### Bulk modulus, elastic constant C11 and elastic constant C33 for crystals of space group P3m1: calculated values

The table below lists bulk modulus, elastic constant C11 and elastic constant C33 for 11 crystals of space group P3m1, all calculated with PBE in the unnamed code.

| crystal | bulk modulus (GPa) | C11 (GPa) | C33 (GPa) |
|---|---|---|---|
| InB3N4 | 246 | 399 | 574.20 |
| AlRh | 144 | 240 | 327.51 |
| Ga2PN | 101 | 165 | 234.60 |
| Si3Ge2C | 87 | 146 | 231.85 |
| AlGa2As2N | 80 | 114 | 177.90 |
| ZnCuS2 | 75 | 115 | 129.64 |
| In4SbP3 | 51 | 84 | 103.95 |
| MgZnSeS | 54 | 83 | 102.17 |
| Mg3HgSeS3 | 51 | 76 | 85.54 |
| In3Sb2As | 40 | 69 | 76.47 |
| CdHg2Se3 | 43 | 67 | 70.56 |

At one end of the bulk modulus range we find InB3N4 with 246 GPa, and at the other end In3Sb2As with 40 GPa. As a rule, crystals with a higher elastic constant C33 here also have a higher bulk modulus, though not every pair follows it. Look at In4SbP3 and MgZnSeS to see that the rule is not strict: In4SbP3 has a higher elastic constant C33 (103.95 GPa against 102.17 GPa), but a lower bulk modulus (51 GPa against 54 GPa).